In the following table, 8 films with (010) faces are compared by their work function and surface energy. These values come from calculations with PBEsol in the unnamed code.

| crystal | crystal structure | film | work function (eV) | surface energy (J/m²) |
|---|---|---|---|---|
| NiPdGe2(010) | P2_1/m | 7.0 Å | 4.59 | 1.5 |
| UReB4(010) | Cmmm | 13.9 Å | 3.19 | 3.0 |
| CoIr2Ru(010) | Cm | 4.0 Å | 4.85 | 3.3 |
| AlSb(010) | Cm | 4.8 Å | 3.89 | 0.5 |
| WMoSi2Ge2(010) | Amm2 | 9.2 Å | 4.42 | 2.2 |
| Hf2NbVN4(010) | Cm | 7.8 Å | 3.67 | 2.8 |
| NiCuAgSn(010) | P2_1/m | 6.5 Å | 4.62 | 1.1 |
| TiAl4Co(010) | Amm2 | 7.8 Å | 4.34 | 1.7 |

For this set of crystals, the work function does not follow the surface energy in any obvious way. Among these crystals, the work function is largest for CoIr2Ru(010) (4.85 eV) and smallest for UReB4(010) (3.19 eV).